## Computed density of states near the Fermi level, density and mean nearest-neighbour distance of crystals that contain aluminium

We consider 8 crystals that contain aluminium. Their density of states near the Fermi level, density and mean nearest-neighbour distance were computed in SIESTA 5.4.2 at the AM05 level and are listed below. The mean atomic mass depends only on the formula. It is therefore not an outcome of the calculations.

| crystal | DOS within 0.2 eV of the Fermi level (states/eV per atom) | mean atomic mass (u) | density (g/cm³) | mean nearest-neighbour distance (Å) |
|---|---|---|---|---|
| AlAsN2 (P3m1) | 0.3 | 32.48 | 3.91 | 1.94 |
| Al2Cu (antifluorite) | 0.3 | 39.17 | 4.13 | 2.48 |
| ZnAl4Cu (I422) | 0.3 | 39.48 | 4.34 | 2.55 |
| SrAl2Si2 (P-3m1) | 0.1 | 39.55 | 2.97 | 2.65 |
| Al3Ni2 (R-3m) | 0.4 | 39.67 | 5.10 | 2.47 |
| Al4Ni3Ru (P4/mmm) | 0.4 | 48.13 | 6.59 | 2.50 |
| ZrAlCu (Imma) | 1.1 | 60.58 | 6.34 | 2.69 |
| AlAu2 (I4/mmm) | 0.2 | 140.31 | 14.34 | 2.73 |

Of all entries, AlAu2 has the highest density (14.34 g/cm³). At the other end stands SrAl2Si2, with 2.97 g/cm³. A trend is visible. Crystals with a higher mean atomic mass mostly show a higher density. Compare SrAl2Si2 and Al2Cu. The mean atomic mass of SrAl2Si2 is higher, at 39.55 u against 39.17 u. Yet its density is lower: 2.97 g/cm³ against 4.13 g/cm³. SrAl2Si2 has the heavier atoms, yet it is the less dense of the two. The reason is the room its atoms occupy. Its volume per atom is 22.129 Å³, against 15.733 Å³ for Al2Cu. Density is mean atomic mass over volume per atom, so the larger volume decides the matter.